Calculations with PBEsol in the unnamed plane-wave code supplied the shear modulus, Debye temperature, effective electron mass and longitudinal speed of sound shown for the 9 crystals of space group I-4 in this table.

| crystal | shear modulus (GPa) | elastic Debye temperature (K) | electron mass (mₑ) | longitudinal speed of sound (km/s) |
|---|---|---|---|---|
| MgCd2HgTe4 | 13.3 | 155.74 | 0.064 | 3.138 |
| Mg2SiGeP4 | 31.0 | 409.73 | 0.396 | 6.517 |
| MgCdSn2P4 | 27.7 | 294.58 | 0.086 | 4.901 |
| TiZnCuAgS4 | 16.2 | 241.18 | 1.268 | 4.835 |
| SrCdSn2P4 | 9.5 | 167.54 | 0.072 | 3.743 |
| CaCdSn2P4 | 15.5 | 221.41 | 0.111 | 4.396 |
| MgZnCd2Se4 | 17.7 | 212.23 | 0.102 | 3.921 |
| AlAg2BS4 | 23.9 | 298.86 | 0.227 | 5.237 |
| CdCuAgSiS4 | 23.9 | 282.30 | 0.166 | 4.890 |

No crystal here exceeds TiZnCuAgS4 in effective electron mass, and none falls below MgCd2HgTe4, whose value of 0.064 mₑ compares with 1.268 mₑ for TiZnCuAgS4. Crystals with a larger effective electron mass tend to have a higher longitudinal speed of sound as well, though the trend is not strict.

Among the crystals that break the pattern are TiZnCuAgS4 and MgCdSn2P4, where a larger effective electron mass for TiZnCuAgS4 (1.268 mₑ against 0.086 mₑ) goes with a lower longitudinal speed of sound (4.835 km/s against 4.901 km/s). For MgCdSn2P4 0.086 mₑ, CaCdSn2P4 0.111 mₑ, SrCdSn2P4 0.072 mₑ, the effective electron mass does not move the same way at every step as the changing element descends its group. Taking only the 6 crystals that contain cadmium, the effective electron mass averages 0.100 mₑ, whereas the others average 0.630 mₑ.